This table holds the Poisson's ratio, refractive index and linear thermal expansion coefficient at 300 K for 6 crystals that contain silver. None of it is measured: the numbers were computed with PBEsol, using VASP. The mean atomic mass column is taken from the formula, not from any of the runs.

| crystal | structure | Poisson's ratio | mean atomic mass (u) | long-wavelength refractive index | linear thermal expansion at 300 K (×10⁻⁶/K) |
|---|---|---|---|---|---|
| AlAgO2 | R-3m | 0.3309 | 42 | 2.4 | 7.22 |
| Al2CuAgS4 | I-4 | 0.3491 | 44 | 2.6 | 5.76 |
| Li3AgBr4 | Pm-3m | 0.3094 | 56 | 2.1 | 37.46 |
| TaAgO3 | R-3c | 0.3390 | 67 | 2.6 | 8.40 |
| Cs2AgSbCl6 | Fm-3m | 0.3451 | 71 | 2.2 | 27.91 |
| AgCl | rock salt | 0.4352 | 72 | 2.3 | 27.17 |

Of all the entries, Li3AgBr4 has the largest linear thermal expansion coefficient at 300 K, at 37.46 ×10⁻⁶/K, and Al2CuAgS4 has the smallest, at 5.76 ×10⁻⁶/K. Where the linear thermal expansion coefficient at 300 K is larger, the refractive index is usually lower. An exception to watch for is TaAgO3. Its linear thermal expansion coefficient at 300 K of 8.40 ×10⁻⁶/K is above the 7.22 ×10⁻⁶/K of AlAgO2, and still its refractive index (2.6) is higher than that of AlAgO2 (2.4).